### Calculated band gaps for crystals of space group P-31m

The following table gives calculated band gaps for 8 crystals of space group P-31m. The calculations used LAK and were carried out with VASP. The geometries used here were obtained from an earlier relaxation with PBEsol. The mean atomic mass is determined by the formula and is therefore independent of the method used.

```
crystal  mean atomic mass (u)  band gap (eV)
AuPdSn2                 135.2          0.000
CuAuSn2                 124.5          0.000
NiAuSn2                 123.3          0.000
Nb6CN2                   66.4          0.000
PbAs2O6                  50.3          2.977
HgAs2O6                  49.6          1.550
CdAs2O6                  39.8          3.079
Li2ZrF6                  24.3          7.545
```

In general, a higher mean atomic mass is accompanied by a smaller band gap, with some exceptions. The tendency does not hold for PbAs2O6 and HgAs2O6. Although the mean atomic mass of PbAs2O6 is higher (50.3 u compared with 49.6 u), its band gap, 2.977 eV, is larger than that of HgAs2O6, 1.550 eV. The 3 crystals that contain tin have a mean band gap of 0.000 eV, compared with 3.030 eV for the others.